Crystals of space group Fd-3m that contain oxygen, electronic permittivity, Young's modulus and elastic constant C44 from calculation

Table contents: electronic permittivity, Young's modulus and elastic constant C44 of 7 crystals of space group Fd-3m that contain oxygen, from PBE calculations performed with VASP. Unlike the other columns, the mean atomic mass follows from the chemical formula rather than from calculation.

```
crystal   electronic relative permittivity  mean atomic mass (u)  Young's modulus (GPa)  C44 (GPa)
Sr2Ta2O7                              4.95                    59                 239.26     110.42
Ta2Zn2O7                              6.00                    55                 187.47      64.30
SnO2                                  2.78                    50                  40.42      23.76
GeO2                                  2.41                    35                  86.23      49.17
Sc2Ti2O7                              6.60                    27                 243.08      76.09
SiO2                                  2.08                    20                 142.77      80.58
CO2                                   2.96                    15                 332.50     173.31
```

The elastic constant C44 ranges from 23.76 GPa for SnO2 to 173.31 GPa for CO2. The data show a general trend of Young's modulus rising with elastic constant C44. Sr2Ta2O7 deviates from this trend: its elastic constant C44 (110.42 GPa) exceeds that of Sc2Ti2O7 (76.09 GPa), yet its Young's modulus (239.26 GPa) is lower than that of Sc2Ti2O7 (243.08 GPa).